Here we collect the elastic constant C33, elastic constant C44 and transverse speed of sound of 8 crystals that contain germanium. Every value was calculated with PBEsol, using GPAW.

```
crystal    structure  C33 (GPa)  C44 (GPa)  transverse speed of sound (km/s)
Si2Ge3Sn       I-4m2        117       55.2                              3.16
HfGeO4      I4_1/amd        473       90.6                              3.47
Ru4Si3Ge          R3        396       95.8                              3.44
SiGeSn2         P3m1        113       22.9                              2.07
TiMoGe2         P4mm        353       77.0                              3.42
Mg2GeO4        P-3m1        324       62.3                              3.98
CaMgGe2O6        R-3        177       33.5                              3.94
Mg4GeSn       P4/mmm         91       35.1                              3.11
```

A higher elastic constant C33 mostly goes with a higher elastic constant C44 here, although the trend is not strict. HfGeO4 goes against this: its elastic constant C33 is higher than that of Ru4Si3Ge (473 GPa against 396 GPa), yet its elastic constant C44 is lower (90.6 GPa against 95.8 GPa).

Of all the crystals in the table, HfGeO4 has the highest elastic constant C33 at 473 GPa, while Mg4GeSn has the lowest elastic constant C33 at 91 GPa. The mean elastic constant C33 is 107 GPa among the 3 crystals that contain tin, compared with 345 GPa among the rest.